Calculated minimum direct gap, ionisation energy and electron affinity of films with (11-20) faces

For 7 films with (11-20) faces, the minimum direct gap, ionisation energy and electron affinity were calculated with PBEsol, using GPAW. The values are collected below. The crystal structures were relaxed beforehand with PBE, a different method from the one used for these values.

| crystal | crystal structure | film | minimum direct gap (eV) | ionisation energy (eV) | electron affinity (eV) |
|---|---|---|---|---|---|
| GaInBiAs(11-20) | R3m | 8.9 Å | 0.554 | 4.37 | 3.820 |
| InN(11-20) | wurtzite | 7.1 Å | 0.618 | 5.44 | 4.919 |
| GaInAs2(11-20) | P3m1 | 10.5 Å | 0.803 | 5.04 | 4.239 |
| GeSn2Te2Se(11-20) | P3m1 | 6.5 Å | 0.922 | 4.70 | 4.055 |
| CaBe2CS(11-20) | P3m1 | 5.1 Å | 1.345 | 3.39 | 2.153 |
| BeTe(11-20) | wurtzite | 14.0 Å | 2.238 | 5.32 | 3.257 |
| SiC(11-20) | wurtzite | 6.2 Å, H-capped | 3.279 | 5.27 | 1.990 |

- Sorting by minimum direct gap roughly sorts by electron affinity as well, but in the opposite direction.
- One case against the tendency: GaInAs2(11-20) has a minimum direct gap of 0.803 eV and GaInBiAs(11-20) one of 0.554 eV, but the electron affinity of GaInAs2(11-20) (4.239 eV) is larger than that of GaInBiAs(11-20) (3.820 eV).
- Taking only the 3 crystals that contain indium, the mean minimum direct gap comes to 0.658 eV, against 1.946 eV for the remaining ones.